Density of states near the Fermi level and Fermi velocity: calculated values for crystals that contain titanium

For 7 crystals that contain titanium, the density of states near the Fermi level and Fermi velocity were calculated with PBEsol in Elk. The results are listed in the table below. The mean atomic masses are determined by the formulas, not by the calculations.

```
crystal  structure  mean atomic mass (u)  DOS within 0.2 eV of the Fermi level (states/eV per atom)  mean Fermi velocity (×10⁵ m/s)
HfTi          R-3m                 113.2                                                        1.6                            3.79
TiNbMo2    Heusler                  83.2                                                        1.1                            5.16
TiNbAl2    Heusler                  48.7                                                        1.0                            3.29
ZrTiN2      P4/mmm                  41.8                                                        0.4                            7.35
TiTe     NiAs type                  87.7                                                        0.6                            2.13
TiRu3       I4/mmm                  87.8                                                        1.2                            3.45
ZrTiC2      P4/mmm                  40.8                                                        0.2                            4.83
```

With some exceptions, the crystals with higher densities of states near the Fermi level are also those with higher mean atomic masses. TiNbMo2 and TiTe run against this tendency. Although the density of states near the Fermi level of TiNbMo2 is higher, 1.1 states/eV per atom as against 0.6 states/eV per atom, its mean atomic mass (83.2 u) is lower than that of TiTe (87.7 u). The density of states near the Fermi level ranges from 0.2 states/eV per atom for ZrTiC2 to 1.6 states/eV per atom for HfTi.